# Crystals of space group Pm: formation energy and mean nearest-neighbour distance

The table lists the formation energy and mean nearest-neighbour distance of 15 crystals of space group Pm, calculated with LDA in CP2K.

```
crystal        formation energy (eV/atom)  mean nearest-neighbour distance (Å)
SbAs3Te3Se3                       −0.0623                                 2.72
AlGaIn2Sb4                        −0.1160                                 2.67
ScAlGaInAs4                       −0.4227                                 2.49
Al6Sb3As2P                        −0.3362                                 2.47
Zn2CdHgSe3S                       −0.5250                                 2.44
TiMoS4                            −1.1948                                 2.38
Si6GeSn                            0.0759                                 2.36
Si3Ge2SnC2                         0.2540                                 2.06
AlGa3In4N8                        −0.5577                                 1.98
Al2Ga2AsN3                        −0.7572                                 1.96
AlGa4In3N8                        −0.6370                                 1.95
AlGa5N6                           −0.9624                                 1.92
ZrSi2GeSn2N8                      −0.7803                                 1.82
Mg2ZnAl2Si3N8                     −1.3382                                 1.80
BiSbAs2O8                         −1.3332                                 1.77
```

With 2.72 Å, SbAs3Te3Se3 has the largest mean nearest-neighbour distance in the table, while BiSbAs2O8 has the smallest, 1.77 Å. Crystals with a higher formation energy mostly also have a larger mean nearest-neighbour distance. The trend is broken by Si3Ge2SnC2 and ScAlGaInAs4. With 0.2540 eV/atom, Si3Ge2SnC2 has a higher formation energy than ScAlGaInAs4 with −0.4227 eV/atom, but the mean nearest-neighbour distance of Si3Ge2SnC2 (2.06 Å) is smaller than that of ScAlGaInAs4 (2.49 Å).